With PW91 in VASP 6.6.1, the electron affinity, band gap and ionisation energy were calculated for 12 films with (010) faces. The results are listed in the table. Before these calculations, the structures had been relaxed with PBEsol.

```
crystal          crystal structure    film  electron affinity (eV)  band gap (eV)  ionisation energy (eV)
Ga3SbAs2(010)                 Imm2  18.5 Å                   4.088            0.5                     4.6
GeSnO4(010)                 P2_1/c   9.3 Å                   6.372            1.8                     8.2
Ge2SnTe2Se(010)                 Cm   4.2 Å                   3.991            0.5                     4.5
YNbO4(010)                    P2/c  10.8 Å                   3.935            3.1                     7.1
Ta2O5(010)                    Cmmm  13.0 Å                   4.698            0.9                     5.6
In3SbAsP(010)                 Imm2   8.7 Å                   4.030            0.7                     4.7
Ca2SnO4(010)                  Pbam  14.5 Å                   2.352            2.8                     5.1
YTaO4(010)                    P2/c  16.3 Å                   3.557            4.1                     7.7
HfSiO4(010)                   Cmmm  13.0 Å                   5.700            1.6                     7.3
CdAs(010)                     Pbca  11.7 Å                   4.166            0.5                     4.7
ZrHfO4(010)                 P2_1/m   7.1 Å                   2.340            3.5                     5.9
ScAlN2(010)                   C2/m   7.6 Å                   3.156            0.7                     3.9
```

The ionisation energy ranges from 3.9 eV for ScAlN2(010) to 8.2 eV for GeSnO4(010). On the whole, the band gap is larger in crystals whose ionisation energy is higher. The trend is not without exceptions. Against this tendency, the band gap of GeSnO4(010) (1.8 eV) is smaller than that of ZrHfO4(010) (3.5 eV), although GeSnO4(010) has a higher ionisation energy (8.2 eV against 5.9 eV).